## Films that contain zinc: mean nearest-neighbour distance, maximum atomic spin moment and density of states near the Fermi level

We ran PBEsol calculations in VASP for 6 films that contain zinc and report their mean nearest-neighbour distance, maximum atomic spin moment and density of states near the Fermi level in the following table.

| crystal | crystal structure | film | mean nearest-neighbour distance (Å) | max. spin moment of an atom (μB) | DOS within 0.2 eV of the Fermi level (states/eV per atom) |
|---|---|---|---|---|---|
| Ho2ZnPd(110) | P4/mmm | 5.0 Å | 2.8346 | 3.47 | 2.40 |
| GdZnSi(11-20) | P-6m2 | 4.1 Å | 2.5869 | 6.86 | 0.99 |
| Ti6Zn2HgSn3(110) | – | 7 Å, Zn at the surface | 2.7831 | 0.62 | 0.97 |
| MnZn(110) | CsCl type | 10.4 Å | 2.5432 | 3.36 | 0.78 |
| ZnFeNi2(110) | Pmmm | 4.1 Å | 2.3565 | 2.92 | 0.52 |
| Mg2ZnCuO4(001) | – | 12 Å, Cu at the surface | 2.0541 | 0.32 | 0.42 |

In most cases, the crystal with the higher density of states near the Fermi level also has the larger mean nearest-neighbour distance. Compare GdZnSi(11-20) and Ti6Zn2HgSn3(110): GdZnSi(11-20) has a higher density of states near the Fermi level, 0.99 states/eV per atom against 0.97 states/eV per atom, and still its mean nearest-neighbour distance of 2.5869 Å is smaller than the 2.7831 Å of Ti6Zn2HgSn3(110). Ho2ZnPd(110) has the highest density of states near the Fermi level in the table, 2.40 states/eV per atom, and Mg2ZnCuO4(001) the lowest, 0.42 states/eV per atom.